# The band gap, ionisation energy and electron affinity of films with (010) faces

Here we look at 8 films with (010) faces. For each one, the table gives the band gap, ionisation energy and electron affinity as calculated with PBE using GPAW 26.7.0. Before these calculations, the crystal structures had been relaxed with r2SCAN.

| crystal | crystal structure | film | band gap (eV) | ionisation energy (eV) | electron affinity (eV) |
|---|---|---|---|---|---|
| Ga3Sb2As(010) | Imm2 | 19.0 Å | 0.3 | 4.539 | 4.22 |
| SiGe3(010) | Imm2 | 13.1 Å, H-capped | 0.4 | 4.243 | 3.81 |
| GaAlSb2(010) | Pmc2_1 | 15.0 Å | 0.7 | 4.457 | 3.76 |
| AlGaIn2P4(010) | Cm | 8.1 Å | 1.4 | 5.342 | 3.91 |
| AlAgO2(010) | Pna2_1 | 3.4 Å | 1.6 | 6.074 | 4.46 |
| MgCd2Te2Se(010) | Cm | 9.0 Å | 1.8 | 5.634 | 3.84 |
| CaC2(010) | C2/c | 6.1 Å | 1.9 | 4.911 | 3.05 |
| CaCl2(010) | Pnnm | 9.7 Å | 5.2 | 7.677 | 2.49 |

- Next, compare band gap and ionisation energy. In this table, a larger band gap usually goes along with a higher ionisation energy.
- Looking closely, CaC2(010) and AlAgO2(010) do not fit the pattern. The band gap is 1.9 eV for CaC2(010) and 1.6 eV for AlAgO2(010), while the ionisation energy is 4.911 eV for CaC2(010) and 6.074 eV for AlAgO2(010), so the ionisation energy of CaC2(010) is lower.
- The highest ionisation energy belongs to CaCl2(010), at 7.677 eV. At the other end sits SiGe3(010), whose ionisation energy of 4.243 eV is the lowest in the table.